Band gap and volume per atom calculated for crystals that contain oxygen

For 11 crystals that contain oxygen, the band gap and volume per atom were computed at the optB88-vdW level with CP2K. The results are collected in the table. No calculation is required for the mean atomic mass, which is determined by the formula.

<table>
<tr><th>crystal</th><th>structure</th><th>band gap (eV)</th><th>mean atomic mass (u)</th><th>volume per atom (Å³)</th></tr>
<tr><td>MgO2</td><td>Pa-3</td><td>3.8</td><td>18.77</td><td>9.8</td></tr>
<tr><td>Hf3TiO8</td><td>Immm</td><td>2.5</td><td>59.28</td><td>12.0</td></tr>
<tr><td>CaCO3</td><td>R-3c</td><td>5.2</td><td>20.02</td><td>12.4</td></tr>
<tr><td>Ba2TiSnO6</td><td>Fm-3m</td><td>2.4</td><td>53.72</td><td>13.9</td></tr>
<tr><td>SiO2</td><td>I-42d</td><td>6.6</td><td>20.03</td><td>14.3</td></tr>
<tr><td>TaAsO</td><td>P2_1/c</td><td>0.0</td><td>90.62</td><td>15.7</td></tr>
<tr><td>Ba2TiO4</td><td>I4/mmm</td><td>1.8</td><td>55.22</td><td>15.8</td></tr>
<tr><td>ZnCuSn2O4</td><td>P4mm</td><td>0.0</td><td>53.79</td><td>17.2</td></tr>
<tr><td>SnO</td><td>P4/nmm</td><td>0.7</td><td>67.35</td><td>19.6</td></tr>
<tr><td>BiSbTe2O2</td><td>Cmmm</td><td>0.0</td><td>102.99</td><td>25.5</td></tr>
<tr><td>Rb2O</td><td>antifluorite</td><td>1.5</td><td>62.31</td><td>26.0</td></tr>
</table>

The largest volume per atom in the table is found for Rb2O (26.0 Å³), the smallest for MgO2 (9.8 Å³). Where the band gap is larger, the volume per atom is, as a rule, smaller. This tendency is not followed by SiO2 and Hf3TiO8. Although SiO2 has the larger band gap (6.6 eV against 2.5 eV), its volume per atom is larger (14.3 Å³ against 12.0 Å³).